Below are the density, minimum optical phonon frequency and maximum zone-centre phonon frequency without LO shift of 8 crystals of four elements. All values were calculated with PBEsol in Quantum ESPRESSO.

| crystal | structure | density (g/cm³) | min. optical phonon at Γ (cm⁻¹) | max. phonon at Γ, no LO shift (cm⁻¹) |
|---|---|---|---|---|
| MgAlInO4 | R3m | 4.89 | 118 | 704 |
| TiRuWC | P6_3mc | 11.51 | 42 | 694 |
| AlGa2InO6 | P-3m1 | 5.87 | 97 | 677 |
| Ag5PS4Cl2 | Amm2 | 5.19 | 22 | 501 |
| Mg2Cd3TeS4 | I-4m2 | 4.18 | 31 | 354 |
| Al2InSbAs2 | I-4m2 | 4.58 | 58 | 352 |
| AlGaIn2Sb4 | P3m1 | 5.34 | 27 | 308 |
| InTlSeS | R3m | 7.21 | 45 | 225 |

The density ranged from 4.18 g/cm³ for Mg2Cd3TeS4 to 11.51 g/cm³ for TiRuWC. No clear relation between density and maximum zone-centre phonon frequency without LO shift showed up in this table.